Here 16 crystals of space group P4/mmm are set side by side by their volume per atom and Young's modulus. Every value was computed with PBEsol using the unnamed code.

<table>
<tr><th>crystal</th><th>volume per atom (Å³)</th><th>Young's modulus (GPa)</th></tr>
<tr><td>ZrTiC2</td><td>11.4</td><td>423</td></tr>
<tr><td>ZrVN2</td><td>10.4</td><td>389</td></tr>
<tr><td>HfTiCO</td><td>10.8</td><td>389</td></tr>
<tr><td>TaCo2Ru</td><td>12.5</td><td>364</td></tr>
<tr><td>WMo3</td><td>15.4</td><td>351</td></tr>
<tr><td>V2AlFe3</td><td>11.3</td><td>292</td></tr>
<tr><td>BaSrHfTiO6</td><td>13.1</td><td>270</td></tr>
<tr><td>Ba2MnCrO6</td><td>11.7</td><td>264</td></tr>
<tr><td>Ti6AlInC2</td><td>14.5</td><td>260</td></tr>
<tr><td>Fe4Co3Rh</td><td>11.5</td><td>239</td></tr>
<tr><td>TiAl5AgMo</td><td>15.4</td><td>193</td></tr>
<tr><td>Ti5Ni3</td><td>13.9</td><td>133</td></tr>
<tr><td>SrCaS2</td><td>24.6</td><td>92</td></tr>
<tr><td>CaSn3SeS3</td><td>24.1</td><td>80</td></tr>
<tr><td>TiNb3</td><td>17.2</td><td>45</td></tr>
<tr><td>Ba2CrHgS4</td><td>28.1</td><td>30</td></tr>
</table>

- Broadly speaking, a larger volume per atom goes hand in hand with a lower Young's modulus in this table.
- Not every crystal follows suit. Although WMo3 exceeds Fe4Co3Rh in volume per atom, with 15.4 Å³ against 11.5 Å³, its Young's modulus of 351 GPa is higher than that of Fe4Co3Rh, which is 239 GPa.
- ZrVN2 has the smallest volume per atom in the table (10.4 Å³), and Ba2CrHgS4 the largest (28.1 Å³).
- A near tie in volume per atom (11.4 Å³ for ZrTiC2, 11.5 Å³ for Fe4Co3Rh) does not carry over to the Young's modulus, which is 423 GPa for ZrTiC2 and 239 GPa for Fe4Co3Rh.